Results for point defects in crystals that contain silicon: change in volume per atom and distance to the site's neighbours

For 13 point defects in crystals that contain silicon, the table reports the change in volume per atom and distance to the site's neighbours as calculated with r2SCAN in the unnamed plane-wave code.

```
crystal      crystal structure                      defect  change in volume (%)  mean distance to neighbours (Å)
Si                        Cmcm                    2.78% Be                  -1.2                            2.281
SiGe4                    I-4m2  Mn-doped, cell of 30 atoms                   0.8                            2.469
Si9C                     I-4m2  Mg-doped, cell of 50 atoms                  -0.1                            2.487
ZrTi3Si8                  Amm2                    4.17% Ge                   0.6                            2.539
Ta2W3Si8Ge2               Fmm2                      25% Ga                   0.1                            2.673
ThCoSi3                   I4mm  Al-doped, cell of 25 atoms                   0.8                            2.376
Si3Ge2                    C2/m  As-doped, cell of 40 atoms                  -0.2                            2.465
TiWSi3C5                  P3m1   B-doped, cell of 40 atoms                   0.8                            2.018
CdSiP2                   I-42d                     6.25% B                  -1.3                            2.027
Hf3Si2                  P4/mbm                    8.33% Nb                  -1.2                            2.719
Si4Sn3                     R3m                    12.5% Al                   1.0                            2.611
Si3Ge5                    P3m1  Bi-doped, cell of 72 atoms                   1.1                            2.669
SiSn                        Cm                    12.5% Ga                  -3.2                            2.483
```

The distance to the site's neighbours ranges from 2.018 Å for B-doped TiWSi3C5 to 2.719 Å for Hf3Si2 with 8.33% Nb. Knowing the distance to the site's neighbours of a crystal here says little about its change in volume per atom. Mg-doped Si9C and SiSn with 12.5% Ga have nearly the same distance to the site's neighbours (2.487 Å and 2.483 Å) but clearly different changes in volume per atom (-0.1 % and -3.2 %).